## Outward shift of the neighbours and maximum shift of a host atom of oxygen vacancies

Calculations with SevenNet-l3i5 in SevenNet 0.13.0 give the outward shift of the neighbours and maximum shift of a host atom shown here. The set holds 9 oxygen vacancies.

| crystal | crystal structure | defect | mean outward shift of neighbours (Å) | max. shift of a host atom (Å) |
|---|---|---|---|---|
| AlInO3 | P6_3/mmc | O vacancy (4-fold site), cell of 29 atoms | 0.253 | 0.253 |
| LaAgO2 | R-3m | O vacancy, cell of 27 atoms | -0.446 | 0.446 |
| ZrO2 | P4_2/mnm | O vacancy, cell of 23 atoms | 0.065 | 0.123 |
| AlGa3O6 | Cm | O vacancy (site 3 of 6), cell of 39 atoms | 0.003 | 0.347 |
| Hf2TiVO8 | P2/m | O vacancy (next to 2 Hf and 1 V), cell of 23 atoms | 0.161 | 0.179 |
| LaYO3 | R32 | O vacancy (site 1 of 2), cell of 39 atoms | 0.045 | 0.094 |
| ZnSb2O4 | P4_2/mbc | O vacancy (next to 1 Sb and 2 Zn), cell of 27 atoms | -0.127 | 0.414 |
| Ti3PbO8 | Cmmm | O vacancy (next to 1 Pb and 2 Ti), cell of 23 atoms | -0.036 | 0.874 |
| AlGaO3 | R32 | O vacancy (site 2 of 2), cell of 39 atoms | -0.094 | 0.369 |

Look at outward shift of the neighbours and maximum shift of a host atom side by side. A larger outward shift of the neighbours usually comes with a smaller maximum shift of a host atom. Take the O vacancy in AlInO3 and the O vacancy in LaYO3. The O vacancy in AlInO3 has the larger outward shift of the neighbours, 0.253 Å against 0.045 Å. But its maximum shift of a host atom is larger, 0.253 Å against 0.094 Å.

The same happens with the O vacancy in Ti3PbO8 and the O vacancy in ZnSb2O4. Here the O vacancy in Ti3PbO8 has a larger outward shift of the neighbours (-0.036 Å, compared with -0.127 Å for the O vacancy in ZnSb2O4). Its maximum shift of a host atom, however, is larger. The values are 0.874 Å for the O vacancy in Ti3PbO8 and 0.414 Å for the O vacancy in ZnSb2O4. The O vacancy in AlInO3 has the largest outward shift of the neighbours in the table, at 0.253 Å. The O vacancy in LaAgO2 has the smallest outward shift of the neighbours, at -0.446 Å.